Calculated maximum atomic spin moment and density of states near the Fermi level of crystals of space group Imm2 that contain nitrogen

Listed below are 8 crystals of space group Imm2 that contain nitrogen with their maximum atomic spin moment and density of states near the Fermi level. These are calculated values, obtained with PBEsol in VASP 6.6.1.

| crystal | max. spin moment of an atom (μB) | DOS within 0.2 eV of the Fermi level (states/eV per atom) |
|---|---|---|
| CrW2CN2 | 2.3 | 0.477 |
| ZrNbCrN3 | 2.3 | 0.455 |
| CrMo2CN2 | 2.2 | 0.551 |
| Ta2CrCN2 | 1.5 | 0.397 |
| V4Mn4N | 0.9 | 0.980 |
| ZrNbVN3 | 0.9 | 0.531 |
| ZrVN2 | 0.4 | 0.607 |
| V4Co4N | 0.4 | 1.170 |

The density of states near the Fermi level and the maximum atomic spin moment tend to move in opposite directions: crystals with a higher density of states near the Fermi level mostly show a smaller maximum atomic spin moment. This does not hold for CrW2CN2 and Ta2CrCN2. The density of states near the Fermi level of CrW2CN2 is higher, at 0.477 states/eV per atom against 0.397 states/eV per atom, but its maximum atomic spin moment is larger, at 2.3 μB against 1.5 μB.

The highest density of states near the Fermi level belongs to V4Co4N (1.170 states/eV per atom), and the lowest density of states near the Fermi level to Ta2CrCN2 (0.397 states/eV per atom). Averaged over the 4 crystals that contain vanadium, the density of states near the Fermi level is 0.822 states/eV per atom. For the remaining crystals it is 0.470 states/eV per atom.